### Tabulated maximum zone-centre phonon frequency without LO shift and minimum optical phonon frequency of crystals that contain arsenic

For 15 crystals that contain arsenic, the maximum zone-centre phonon frequency without LO shift and minimum optical phonon frequency were calculated with PET-OMat-S in UPET 0.3.1. The values are collected in the following table.

<table>
<tr><th>crystal</th><th>max. phonon at Γ, no LO shift (cm⁻¹)</th><th>min. optical phonon at Γ (cm⁻¹)</th></tr>
<tr><td>Al2In2Sb3As (Imm2)</td><td>219</td><td>-112.3</td></tr>
<tr><td>LaGaAs (I-4m2)</td><td>219</td><td>-40.0</td></tr>
<tr><td>Ir6GeAs (R-3m)</td><td>288</td><td>-35.3</td></tr>
<tr><td>Mg3AsN (Pnma)</td><td>545</td><td>-28.7</td></tr>
<tr><td>Ga2In3AsN4 (Imm2)</td><td>539</td><td>16.1</td></tr>
<tr><td>In4BAs2P3 (R3m)</td><td>597</td><td>33.6</td></tr>
<tr><td>KEuPt2As2 (P-3m1)</td><td>211</td><td>41.4</td></tr>
<tr><td>In4SbAs2P (Pmm2)</td><td>285</td><td>41.7</td></tr>
<tr><td>Al3Sb2As (P-4m2)</td><td>345</td><td>48.8</td></tr>
<tr><td>In4As3P (Pmm2)</td><td>288</td><td>49.6</td></tr>
<tr><td>InSbAsP (Pmm2)</td><td>239</td><td>54.5</td></tr>
<tr><td>TaWAs2 (Pmm2)</td><td>262</td><td>75.8</td></tr>
<tr><td>NiAs2 (Pa-3)</td><td>265</td><td>95.7</td></tr>
<tr><td>PtAs2O6 (P-31m)</td><td>608</td><td>129.0</td></tr>
<tr><td>AlAs (NiAs type)</td><td>325</td><td>140.1</td></tr>
</table>

The highest minimum optical phonon frequency in the table belongs to AlAs (140.1 cm⁻¹), the lowest to Al2In2Sb3As (-112.3 cm⁻¹). No clear trend connects the maximum zone-centre phonon frequency without LO shift with the minimum optical phonon frequency among these crystals. Following common practice, the table gives imaginary phonon frequencies as negative numbers, and their presence means the structure is not stable in this form.